### The density, volume per atom and elastic constant C44 of crystals of space group P4/mmm

The following table holds the density, volume per atom and elastic constant C44 of 10 crystals of space group P4/mmm. Each value was obtained from an LDA calculation in SIESTA 5.4.2.

| crystal | density (g/cm³) | volume per atom (Å³) | C44 (GPa) |
|---|---|---|---|
| Ca2MgSbN | 4.059 | 19.7 | 71.1 |
| CsZn4AsP2 | 5.405 | 20.4 | 31.3 |
| Sr2TiNbO6 | 5.629 | 12.2 | 95.3 |
| Ba2GaSbO6 | 7.188 | 13.0 | 113.8 |
| TaNbSi2 | 8.419 | 16.3 | 30.1 |
| TaNbGe2 | 10.028 | 17.4 | 28.0 |
| ZrHfN2 | 10.844 | 11.4 | 127.3 |
| TaNbC2 | 11.423 | 10.8 | 200.3 |
| HfTaGe2 | 11.653 | 18.0 | 32.1 |
| AuPd | 16.500 | 15.3 | 91.8 |

On the whole, the crystals with the larger volume per atom are those with the lower elastic constant C44. Ca2MgSbN and TaNbSi2 form an exception. The volume per atom of Ca2MgSbN (19.7 Å³) is larger than that of TaNbSi2 (16.3 Å³). Even so, the elastic constant C44 of Ca2MgSbN (71.1 GPa) is higher than that of TaNbSi2 (30.1 GPa). The tendency also fails for CsZn4AsP2 and TaNbGe2. The volume per atom is larger for CsZn4AsP2 (20.4 Å³) than for TaNbGe2 (17.4 Å³). The elastic constant C44, by contrast, is higher for CsZn4AsP2 (31.3 GPa) than for TaNbGe2 (28.0 GPa).